**Computed values of lattice parameter a, density of states near the Fermi level and Fermi velocity: crystals of space group I4/mmm**

This table contains calculated lattice parameter a, density of states near the Fermi level and Fermi velocity for 6 crystals of space group I4/mmm. Method: mBEEF. Program: VASP 6.6.1.

<table>
<tr><th>crystal</th><th>a (Å)</th><th>DOS within 0.2 eV of the Fermi level (states/eV per atom)</th><th>mean Fermi velocity (×10⁵ m/s)</th></tr>
<tr><td>AlAu2</td><td>3.3171</td><td>0.23</td><td>11.98</td></tr>
<tr><td>InAu2</td><td>3.6817</td><td>0.31</td><td>11.66</td></tr>
<tr><td>Au2Sn</td><td>3.7698</td><td>0.28</td><td>11.59</td></tr>
<tr><td>TiAl3</td><td>3.8185</td><td>0.43</td><td>4.79</td></tr>
<tr><td>Al3W</td><td>3.7954</td><td>0.68</td><td>3.83</td></tr>
<tr><td>TaAl3</td><td>3.8140</td><td>0.15</td><td>3.44</td></tr>
</table>

The lattice parameter a is largest for TiAl3 (3.8185 Å) and smallest for AlAu2 (3.3171 Å). A higher Fermi velocity mostly goes with a smaller lattice parameter a in this set. The tendency does not hold in every case. Compare TiAl3 and Al3W: the former has the higher Fermi velocity (4.79 ×10⁵ m/s against 3.83 ×10⁵ m/s), but its lattice parameter a is larger (3.8185 Å against 3.7954 Å). Mean lattice parameter a: 3.5895 Å for the 3 crystals that contain gold, 3.8093 Å for the rest.